Each of the 16 crystals of space group Cmmm in the table has been treated with PBE in SIESTA 5.4.2, and the volume per atom and density of states near the Fermi level given there are the results of these calculations.

```
crystal    volume per atom (Å³)  DOS within 0.2 eV of the Fermi level (states/eV per atom)
TaSnS4                   23.050                                                      0.314
NbAg                     17.845                                                      0.772
Al3Ag                    16.924                                                      0.357
NbRu                     16.039                                                      1.269
TiAl2                    16.008                                                      0.447
Mg4Ni3Ag                 15.338                                                      0.556
Al3Ni                    14.277                                                      0.415
CuRh                     13.427                                                      1.310
Zr3HfN4                  12.129                                                      0.338
Ta3NbC4                  11.246                                                      0.338
Ti2Nb2CN3                10.472                                                      0.399
TiVO4                    10.391                                                      0.486
LuMg2B6                  10.261                                                      0.183
Ti3NbN4                   9.977                                                      0.441
Mg2TiB6                   9.299                                                      0.222
ZrCoH2                    8.802                                                      0.525
```

Across these crystals, density of states near the Fermi level and volume per atom appear to vary independently of one another. Consider NbRu and TiAl2. Their volume per atom is practically the same, 16.039 Å³ against 16.008 Å³, but their density of states near the Fermi level is not, at 1.269 states/eV per atom against 0.447 states/eV per atom.